## Calculated substitution energy and change in volume per atom of point defects in crystals that contain zinc

The table below lists the substitution energy and change in volume per atom of 15 point defects in crystals that contain zinc, all calculated with PET-OMat-S in UPET 0.3.1.

| crystal | crystal structure | defect | substitution energy (eV) | change in volume (%) |
|---|---|---|---|---|
| Cu2ZnSnS4 | I-4 | V-doped, cell of 32 atoms | -0.76 | -2.010 |
| Zn2Al5 | C2/m | Ni-doped, cell of 35 atoms | -0.75 | -1.702 |
| Zn2PBr | R3m | S-doped, +1% biaxial strain in the (0001) plane, cell of 28 atoms | -0.63 | -1.999 |
| ZnCdSe2 | P3m1 | Al-doped, cell of 32 atoms | 0.23 | 0.781 |
| ZnCu2GeSe4 | I-42m | P-doped, cell of 32 atoms | 0.62 | -1.118 |
| ZnBeSe2 | I-42d | Al-doped, cell of 32 atoms | 0.70 | 0.086 |
| CdZnS2 | R3m | Ga-doped, cell of 28 atoms | 0.87 | 0.621 |
| ZnCdSnO4 | Imma | Ga-doped, cell of 28 atoms | 1.00 | -1.898 |
| ZnSe | wurtzite | P-doped, +2% biaxial strain in the (0001) plane, cell of 36 atoms | 1.32 | -0.184 |
| ZnHgS2 | R3m | Cu-doped, cell of 28 atoms | 1.43 | -0.927 |
| Zn2Cd4Se3S3 | P3m1 | As-doped, cell of 36 atoms | 1.55 | 0.840 |
| Mg2Zn2Te3Se | Pm | Sb-doped, +2% biaxial strain in the (001) plane, cell of 32 atoms | 1.97 | 0.256 |
| ZnGa2S4 | I-4 | Sb-doped, cell of 35 atoms | 2.76 | 3.046 |
| Zn2In2CdO6 | R3m | Au-doped, cell of 44 atoms | 4.12 | 1.048 |
| Mg4ZnO5 | R-3m | Au-doped, cell of 40 atoms | 7.48 | 2.569 |

The highest substitution energy belongs to Au-doped Mg4ZnO5, with 7.48 eV, and the lowest substitution energy to V-doped Cu2ZnSnS4, with -0.76 eV. Crystals with a larger change in volume per atom tend to have a higher substitution energy as well, though this is a tendency and not a strict rule. For Al-doped ZnCdSe2 and Cu-doped ZnHgS2 the rule breaks down. The change in volume per atom is 0.781 % for Al-doped ZnCdSe2 and -0.927 % for Cu-doped ZnHgS2, while the substitution energy is 0.23 eV for Al-doped ZnCdSe2 and 1.43 eV for Cu-doped ZnHgS2, so the substitution energy of Al-doped ZnCdSe2 is lower. The mean substitution energy is 4.20 eV among the 3 crystals that contain oxygen and 0.78 eV among the rest. The defects are neutral, and their energies are for atoms exchanged with the pure elements.